Below are calculated values of net spin moment per atom, density, band gap and mean nearest-neighbour distance for 11 crystals that contain sodium. All calculations used PBEsol in VASP.

| crystal | structure | net moment per atom (μB) | density (g/cm³) | band gap (eV) | mean nearest-neighbour distance (Å) |
|---|---|---|---|---|---|
| Na2OsBr6 | Fm-3m | 0.22 | 4.709 | 0.0 | 2.71 |
| Na4ZnCdFe2As4 | I-42m | 0.53 | 4.784 | 0.0 | 2.68 |
| NaTiSe2 | R-3m | 0.13 | 4.683 | 0.0 | 2.67 |
| NaMnAs | P4/nmm | 0.00 | 4.451 | 0.2 | 2.66 |
| Na2ZnFeAs2 | P-4m2 | 0.50 | 4.665 | 0.0 | 2.66 |
| NaVSe2 | R-3m | 0.50 | 4.741 | 0.0 | 2.65 |
| NaMnCl3 | R-3 | 1.00 | 2.694 | 2.0 | 2.53 |
| Na2LiMnF6 | Fm-3m | 0.40 | 3.192 | 0.0 | 2.08 |
| NaNiO2 | R-3m | 0.25 | 4.848 | 0.0 | 2.06 |
| NaMnH3 | cubic perovskite | 0.00 | 2.668 | 0.3 | 2.00 |
| NaV2O5 | Cmcm | 0.12 | 3.021 | 0.2 | 1.80 |

Sorting by density shows a tendency: a higher density is usually paired with a smaller band gap. Compare NaMnAs and Na2LiMnF6. The density is 4.451 g/cm³ for NaMnAs and 3.192 g/cm³ for Na2LiMnF6, and the band gap is 0.2 eV for NaMnAs and 0.0 eV for Na2LiMnF6. The crystal with the higher density thus has the larger band gap, against the tendency. The extremes of density are 4.848 g/cm³ for NaNiO2 and 2.668 g/cm³ for NaMnH3. With a density of 2.694 g/cm³ for NaMnCl3 and 2.668 g/cm³ for NaMnH3, the two are almost equal in density. Their band gap, at 2.0 eV and 0.3 eV, is not. Mean density: 3.251 g/cm³ for the 4 crystals that contain manganese, 4.493 g/cm³ for the rest.